Calculations with SevenNet-0 in SevenNet 0.13.0 supply the Debye temperature, bulk modulus and shear modulus of 14 crystals that contain bismuth, which the following table sets side by side.

| crystal | elastic Debye temperature (K) | bulk modulus (GPa) | shear modulus (GPa) |
|---|---|---|---|
| ScFeBi2O6 (R3) | 319.52 | 79.20 | 39.78 |
| Na6BiP (P-6m2) | 168.41 | 18.40 | 6.57 |
| RbNa2BiI6 (Fm-3m) | 126.78 | 20.94 | 6.99 |
| ScAlBi2O6 (R3) | 365.08 | 102.38 | 50.45 |
| GaInBi2O6 (P-6m2) | 301.49 | 138.73 | 38.07 |
| LuAl2BiO6 (P4/mmm) | 542.06 | 211.04 | 108.46 |
| Sc2InBiO6 (Cm) | 351.38 | 112.21 | 39.66 |
| YRuBi (half-Heusler) | 195.19 | 84.10 | 25.84 |
| Bi4TeSeO4 (Cmmm) | 219.51 | 70.44 | 29.41 |
| MgHgBi (P4/nmm) | 87.42 | 37.64 | 5.37 |
| Li2NbBiO6 (R-3) | 458.52 | 93.22 | 57.98 |
| V4Fe4BiSb3 (P-43m) | 155.98 | 113.48 | 11.45 |
| Sr2TaBiO6 (R-3) | 338.54 | 128.46 | 45.39 |
| InNi2AuBi (P3m1) | 158.16 | 94.86 | 17.47 |

Where the Debye temperature is higher, the shear modulus tends to be higher too. Compare Na6BiP with V4Fe4BiSb3. The Debye temperature is higher for Na6BiP, 168.41 K against 155.98 K, and still the shear modulus of Na6BiP is lower: 6.57 GPa against 11.45 GPa. LuAl2BiO6 has the highest shear modulus in the table, 108.46 GPa, while MgHgBi has the lowest, 5.37 GPa.